# Band gaps computed for a set of crystals of space group C2/m that contain silicon

The table lists band gaps for 12 crystals of space group C2/m that contain silicon, calculated with PW91 in GPAW. All crystals were first relaxed with PBEsol, and the calculations were then performed on the relaxed structures. The mean atomic mass depends only on the formula of a crystal and is therefore not part of the calculated results. The band gaps obtained with PW91 are usually somewhat smaller than the measured ones.

| crystal | band gap (eV) | mean atomic mass (u) |
|---|---|---|
| Y2Si2O7 | 5.0 | 31 |
| TiTaSi4 | 0.0 | 57 |
| Ti2WSi6 | 0.0 | 50 |
| CdSiO3 | 0.7 | 38 |
| Cd4SiSnO8 | 0.3 | 52 |
| CaHfNi4Si4 | 0.0 | 57 |
| Si5Ge | 0.6 | 36 |
| Mg4SiSnO8 | 3.1 | 27 |
| HfSiO4 | 4.9 | 45 |
| ZnSiO3 | 2.6 | 28 |
| CaZrCo4Si4 | 0.0 | 48 |
| In2Si2O7 | 2.8 | 36 |

The mean band gap is 2.8 eV for the 7 crystals that contain oxygen and 0.1 eV for all other entries. Crystals with a larger band gap tend to have a lower mean atomic mass, though not in every case. The comparison of HfSiO4 with ZnSiO3 runs against the tendency: the band gap of HfSiO4 is larger (4.9 eV against 2.6 eV), whereas its mean atomic mass is higher (45 u against 28 u).